The table below lists the maximum shift of a host atom, outward shift of the neighbours and defect formation energy of 12 point defects in crystals that contain magnesium, all calculated with SevenNet-l3i5+D3(BJ) in SevenNet 0.13.0.

```
crystal,crystal structure,defect,max. shift of a host atom (Å),mean outward shift of neighbours (Å),defect formation energy (eV)
MgTi2P2O10,P2_1/c,"P vacancy, cell of 29 atoms",1.118,-0.006,12.57
Mg2GeSnN4,Pc,"Sn vacancy, cell of 31 atoms",0.439,0.152,8.86
MgZnTe2,Pmn2_1,"Mg vacancy, cell of 31 atoms",0.381,-0.348,2.50
MgSn3O4,Pmm2,"Sn vacancy (site 1 of 2), cell of 31 atoms",0.334,0.165,2.41
Mg2ZnCdO4,Pmm2,"O vacancy (site 1 of 4), cell of 31 atoms",0.313,-0.015,4.67
MgSn2Br6,P-31m,"Br vacancy, cell of 26 atoms",0.309,0.009,2.17
MgCl2,R-3m,"Cl vacancy, cell of 35 atoms",0.241,0.223,0.34
Mg3Zn4SeS6,Cm,"Mg vacancy (site 2 of 3), cell of 27 atoms",0.203,-0.178,5.46
Mg2TiSiO6,Cm,"Mg vacancy (6-fold site), cell of 29 atoms",0.184,0.042,7.83
Mg3Zn2CdSe6,P3m1,"Mg-on-Zn antisite (site 2 of 2), cell of 36 atoms",0.093,0.081,-1.18
MgTiO3,R-3,"Ti-on-Mg antisite, cell of 40 atoms",0.074,-0.053,0.71
MgSn2O3,P2_1/m,"Mg-on-Sn antisite (site 1 of 2), cell of 24 atoms",0.033,0.001,-1.82
```

For maximum shift of a host atom, the P vacancy in MgTi2P2O10 sits at the upper end of the table with 1.118 Å and the Mg-on-Sn antisite in MgSn2O3 at the lower end with 0.033 Å. A larger maximum shift of a host atom tends to go with a higher defect formation energy in this table. The trend is not without exceptions. The maximum shift of a host atom of the Sn vacancy in MgSn3O4 is larger than that of the Mg vacancy in Mg2TiSiO6, 0.334 Å compared with 0.184 Å, but the defect formation energy of the Sn vacancy in MgSn3O4 is lower: 2.41 eV against 7.83 eV. The defects are taken to be neutral, and the energies count atoms as exchanged with the elements in their pure form.